## Computed Young's modulus, elastic constant C11 and elastic constant C44 of crystals of three elements

Here are the calculated Young's modulus, elastic constant C11 and elastic constant C44 for 9 crystals of three elements, obtained with PET-OMat-S in UPET 0.3.1.

| crystal | structure | Young's modulus (GPa) | C11 (GPa) | C44 (GPa) |
|---|---|---|---|---|
| MnCoNi | I4mm | 235.3 | 264.95 | 159 |
| Fe2Co3Ni3 | P4mm | 221.6 | 230.37 | 131 |
| Al2Ni5Cu | I4/mmm | 216.3 | 304.30 | 127 |
| TiNiSi | P-62m | 222.7 | 265.81 | 121 |
| Al3P2N | I-4m2 | 151.5 | 205.58 | 72 |
| YV3O6 | R3 | 146.0 | 269.41 | 54 |
| AgRhIr2 | P3m1 | 231.0 | 398.95 | 54 |
| Ti3SnC4 | P-43m | 113.4 | 184.74 | 51 |
| CuPtSn2 | P-3m1 | 64.1 | 114.59 | 38 |

MnCoNi has the highest Young's modulus in the table (235.3 GPa). The lowest Young's modulus belongs to CuPtSn2 (64.1 GPa). As a tendency, a higher elastic constant C44 goes with a higher Young's modulus. Not every pair follows the tendency. Al2Ni5Cu has a higher elastic constant C44 than AgRhIr2 (127 GPa against 54 GPa), yet its Young's modulus of 216.3 GPa is lower than the 231.0 GPa of AgRhIr2. Split the table by whether the crystals contain nickel: the 4 that do average 224.0 GPa in Young's modulus, the others 141.2 GPa.